### Minimum direct gaps of crystals that contain oxygen

17 crystals that contain oxygen were calculated with PBE0 in the unnamed code. The table gives their minimum direct gaps. Structures were relaxed beforehand with PBE. The mean atomic mass is derived from the composition alone, not from the calculations.

| crystal | structure | mean atomic mass (u) | minimum direct gap (eV) |
|---|---|---|---|
| Ba2ZrTiO6 | P4mm | 51 | 4.70 |
| Ti2SnPb3O9 | P4/mmm | 65 | 3.71 |
| MgTiO3 | R-3 | 24 | 6.03 |
| NaLaTi4Pb2O12 | P-42m | 48 | 3.70 |
| ZrTiZn2O6 | C2/m | 37 | 4.88 |
| CdSi2SnO7 | C2 | 36 | 5.34 |
| AlInCdO4 | R3m | 45 | 3.22 |
| PbTiO3 | I4/m | 61 | 4.41 |
| Ba2TiSnO6 | P4/mmm | 54 | 4.20 |
| La2O3 | P-3m1 | 65 | 6.23 |
| Li2ZnSeO | P4/mmm | 35 | 2.10 |
| NaYZr2O6 | Amm2 | 39 | 6.09 |
| ScTaO4 | P2/c | 48 | 6.48 |
| Ta2NbBiO10 | Amm2 | 59 | 3.37 |
| MnRh2O4 | spinel | 46 | 3.53 |
| Sc2O3 | Ia-3 | 28 | 6.41 |
| ScHfTiCuO6 | R3 | 43 | 3.48 |

Of all entries, ScTaO4 reaches the largest minimum direct gap (6.48 eV), while Li2ZnSeO has the smallest (2.10 eV). The mean atomic mass and the minimum direct gap do not follow each other in any clear way here.